We calculated net spin moments per atom for 12 crystals that contain nickel. The runs used LDA (VWN) in FLEUR. Results are in the table. The crystal structures were relaxed beforehand with PBEsol. Unlike the other columns, mean atomic mass is not a calculated value. It is set by the formula.

<table>
<tr><th>crystal</th><th>mean atomic mass (u)</th><th>net moment per atom (μB)</th></tr>
<tr><td>CoNi2W (Pmmm)</td><td>90</td><td>0.00</td></tr>
<tr><td>YFeNi3Cu (P-6m2)</td><td>64</td><td>0.52</td></tr>
<tr><td>CoNiPd6 (P4/mmm)</td><td>95</td><td>0.53</td></tr>
<tr><td>ZnCo3NiCu3 (P-6m2)</td><td>61</td><td>0.60</td></tr>
<tr><td>Co3NiCu3Hg (P-6m2)</td><td>78</td><td>0.60</td></tr>
<tr><td>MnFeNi6 (P4/mmm)</td><td>58</td><td>1.15</td></tr>
<tr><td>MnFeNi5Pt (Immm)</td><td>75</td><td>1.16</td></tr>
<tr><td>MnFe2Ni5Pd4 (Pmm2)</td><td>74</td><td>1.17</td></tr>
<tr><td>FeCoNiPd (Pmmm)</td><td>70</td><td>1.37</td></tr>
<tr><td>MnFe2CoNi2Pd2 (Pmmm)</td><td>69</td><td>1.47</td></tr>
<tr><td>Fe7CoNi6 (P4/mmm)</td><td>57</td><td>1.53</td></tr>
<tr><td>Mn2Fe2CoNiPt2 (Pm)</td><td>91</td><td>1.58</td></tr>
</table>

Mn2Fe2CoNiPt2 has the largest net spin moment per atom in the table, at 1.58 μB. CoNi2W has the smallest, at 0.00 μB. The net spin moment per atom does not follow the mean atomic mass in any clear way in this set. The 8 crystals that contain iron have a mean net spin moment per atom of 1.24 μB. The others average 0.43 μB. The mean atomic mass of CoNi2W is 90 u, close to the 91 u of Mn2Fe2CoNiPt2. The net spin moment per atom is not close: 0.00 μB for CoNi2W, 1.58 μB for Mn2Fe2CoNiPt2.

Not every crystal here is known to be possible to make. Some exist only on paper. Calculations of this kind do not settle that.